For 6 crystals of space group I4/mmm that contain silicon, the lattice parameter a and density of states near the Fermi level were calculated with AM05, using VASP. The values are given in the table below. The values of the mean atomic mass follow directly from the chemical formula and are not calculated results.

\begin{tabular}{lrrr}
\hline
crystal & mean atomic mass (u) & a (Å) & DOS within 0.2 eV of the Fermi level (states/eV per atom) \\
\hline
TiNbSi4 & 42 & 5.0606 & 0.6 \\
CaNi2Si2 & 43 & 3.9440 & 0.6 \\
CaCu2Si2 & 45 & 4.0081 & 0.3 \\
CaPd2Si2 & 62 & 4.1591 & 0.5 \\
CoPt2Si6 & 69 & 3.8699 & 0.2 \\
WSi2 & 80 & 3.1942 & 0.1 \\
\hline
\end{tabular}

- The smallest lattice parameter a is obtained for WSi2, with 3.1942 Å, and the largest for TiNbSi4, with 5.0606 Å.
- Crystals with a higher mean atomic mass mostly have a smaller lattice parameter a.
- An exception is found in CaPd2Si2 and CaNi2Si2: CaPd2Si2 has the higher mean atomic mass of the two (62 u against 43 u), yet its lattice parameter a is larger than that of CaNi2Si2 (4.1591 Å against 3.9440 Å).